# Calculated values of densities of states near the Fermi level across crystals that contain gold

For 17 crystals that contain gold, we report the densities of states near the Fermi level as obtained from calculations with WC, run in FLEUR MaX-R8.1. The geometries come from an earlier relaxation with PBE and were kept as they were for the present calculations. The mean atomic mass is included for reference and comes from the formula, not from the calculations.

\begin{tabular}{lrrr}
\hline
crystal & structure & mean atomic mass (u) & DOS within 0.2 eV of the Fermi level (states/eV per atom) \\
\hline
CuAuSnBi & Pmm2 & 147.05 & 0.413 \\
CoCu2AuSn4 & P3m1 & 107.23 & 0.442 \\
AuSn4 & Ccce & 134.36 & 0.454 \\
Cu2AgAuSn4 & P3m1 & 113.35 & 0.374 \\
AgAu & CsCl type & 152.42 & 0.294 \\
Au3Pd3Sn2 & R-3m & 143.45 & 0.417 \\
CuAuSn & I4/mmm & 126.41 & 0.310 \\
Zr2InAu2 & P4/mbm & 138.24 & 0.628 \\
AgAu & WC type & 152.42 & 0.300 \\
NiAuBi2 & P-3m1 & 168.41 & 0.483 \\
LaInAu & P-62m & 150.23 & 0.501 \\
Ga2Au & P4/mmm & 112.14 & 0.343 \\
Na4Tl3Au & P-4m2 & 112.76 & 0.378 \\
NiCu2AuSn4 & P3m1 & 107.20 & 0.347 \\
InCoAu2Bi & P3m1 & 155.33 & 1.006 \\
Au7SiGe & P3m1 & 164.39 & 0.327 \\
CuAuSn2 & Pmma & 124.48 & 0.365 \\
\hline
\end{tabular}

The density of states near the Fermi level is highest for InCoAu2Bi, with 1.006 states/eV per atom, and lowest for AgAu (CsCl type), with 0.294 states/eV per atom. In this table, the density of states near the Fermi level and the mean atomic mass show no clear relation to each other.